Calculations with EAM in LAMMPS give the mean nearest-neighbour distance and surface energy of the 10 films with (010) faces that contain molybdenum shown in the table.

```json
[
  {"crystal": "TaMo4(010)", "crystal structure": "Fmmm", "film": "9.1 Å", "mean nearest-neighbour distance (Å)": 2.721, "surface energy (J/m²)": 2.144},
  {"crystal": "Ta2WMo(010)", "crystal structure": "Immm", "film": "4.6 Å", "mean nearest-neighbour distance (Å)": 2.717, "surface energy (J/m²)": 2.182},
  {"crystal": "WMo2(010)", "crystal structure": "Fmmm", "film": "11.2 Å", "mean nearest-neighbour distance (Å)": 2.715, "surface energy (J/m²)": 2.306},
  {"crystal": "W3Mo2(010)", "crystal structure": "Fmmm", "film": "9.0 Å", "mean nearest-neighbour distance (Å)": 2.716, "surface energy (J/m²)": 2.404},
  {"crystal": "W2Mo(010)", "crystal structure": "Cmmm", "film": "9.5 Å", "mean nearest-neighbour distance (Å)": 2.731, "surface energy (J/m²)": 2.684},
  {"crystal": "Ta2Mo3(010)", "crystal structure": "Fmmm", "film": "6.9 Å", "mean nearest-neighbour distance (Å)": 2.743, "surface energy (J/m²)": 2.091},
  {"crystal": "Pt2Mo(010)", "crystal structure": "Immm", "film": "7.9 Å", "mean nearest-neighbour distance (Å)": 2.706, "surface energy (J/m²)": 2.183},
  {"crystal": "TaWMo3(010)", "crystal structure": "Cm", "film": "8.9 Å", "mean nearest-neighbour distance (Å)": 2.713, "surface energy (J/m²)": 2.244},
  {"crystal": "WMo3(010)", "crystal structure": "Immm", "film": "6.7 Å", "mean nearest-neighbour distance (Å)": 2.712, "surface energy (J/m²)": 2.285},
  {"crystal": "WMo(010)", "crystal structure": "Cmmm", "film": "6.8 Å", "mean nearest-neighbour distance (Å)": 2.710, "surface energy (J/m²)": 2.384}
]
```

The mean nearest-neighbour distance of these crystals shows no clear dependence on their surface energy. Among these crystals the mean nearest-neighbour distance is largest for Ta2Mo3(010) (2.743 Å) and smallest for Pt2Mo(010) (2.706 Å).